**Table of calculated mean nearest-neighbour distance, effective electron mass, effective hole mass and band gap: crystals of space group Cm that contain selenium**

The mean nearest-neighbour distance, effective electron mass, effective hole mass and band gap of 11 crystals of space group Cm that contain selenium are listed in the table below. All values were calculated with PBEsol in Quantum ESPRESSO.

\begin{tabular}{lrrrr}
\hline
crystal & mean nearest-neighbour distance (Å) & electron mass (mₑ) & hole mass (mₑ) & band gap (eV) \\
\hline
Al2Se2S & 2.33 & 0.379 & 0.798 & 1.213 \\
Zn5CdSe2S4 & 2.36 & 0.131 & 0.337 & 1.327 \\
Zn6Te5Se & 2.55 & 0.089 & 0.187 & 1.049 \\
ZnPb3Se2S2 & 2.56 & 0.331 & 0.580 & 0.740 \\
Tl3AsSeS2 & 2.60 & 0.269 & 0.603 & 0.735 \\
Zn2PbTe2Se & 2.62 & 0.409 & 0.457 & 0.363 \\
Mg2TeSe & 2.63 & 0.194 & 0.540 & 1.988 \\
Mg6Te5Se & 2.70 & 0.174 & 0.426 & 2.178 \\
Mg2PbTe2Se & 2.72 & 0.517 & 0.758 & 1.175 \\
Cd6Te5Se & 2.74 & 0.049 & 0.128 & 0.498 \\
Cd2PbTe2Se & 2.77 & 0.307 & 0.575 & 0.787 \\
\hline
\end{tabular}

The largest mean nearest-neighbour distance in the table is found for Cd2PbTe2Se (2.77 Å), and the smallest mean nearest-neighbour distance for Al2Se2S (2.33 Å). Within this set, the mean nearest-neighbour distance cannot be inferred from the band gap, as no clear trend connects the two.

It should be kept in mind that such calculations do not establish whether each of these crystals can be synthesized. Some are known only as computed structures.